# Computed distance to the site's neighbours, maximum atomic spin moment and change in volume per atom of point defects in crystals that contain strontium

We calculated the distance to the site's neighbours, maximum atomic spin moment and change in volume per atom of 15 point defects in crystals that contain strontium with r2SCAN, using the unnamed plane-wave code, and collected the results in the table below.

```
crystal,crystal structure,defect,mean distance to neighbours (Å),max. spin moment of an atom (μB),change in volume (%)
SrBiClO2,Cmcm,16.7% Se,3.60,0.5,0.80
SrS3,Aea2,25% Lu,2.99,0.2,-4.96
SrTiO3,cubic perovskite,"In-doped, cell of 40 atoms",2.77,0.5,-0.15
Sr3V2O8,R-3m,8.33% In,2.74,0.3,-0.45
SrMoO4,I4_1/a,"K-doped, cell of 48 atoms",2.70,0.1,1.04
SrSc2O4,Cmcm,"K-doped, cell of 42 atoms",2.61,0.4,0.55
SrO2,Cmcm,"Na-doped, cell of 48 atoms",2.55,0.2,-0.65
Sr6AlGaN6,P-6,"Si-doped, cell of 28 atoms",2.33,0.2,6.15
SrPdAs,P6_3/mmc,"Co-doped, cell of 24 atoms",2.32,2.0,-0.94
Sr2GeO4,Ama2,"La-doped, cell of 28 atoms",2.27,0.2,0.11
Sr3MnN3,P6_3/m,"S-doped, cell of 28 atoms",2.16,1.9,4.40
Sr2SnO4,Cmce,"Ga-doped, cell of 28 atoms",1.99,0.2,-2.00
SrNi4O8,R-3m,"Pd-doped, cell of 26 atoms",1.98,0.9,0.74
SrSnO3,Imma,"Fe-doped, cell of 30 atoms",1.96,3.4,-2.11
SrCuO2,P4/mmm,"Fe-doped, cell of 32 atoms",1.89,2.9,0.44
```

For the change in volume per atom, the range runs from -4.96 % for SrS3 with 25% Lu up to 6.15 % for Si-doped Sr6AlGaN6. We see no clear link between the change in volume per atom and the maximum atomic spin moment for these crystals.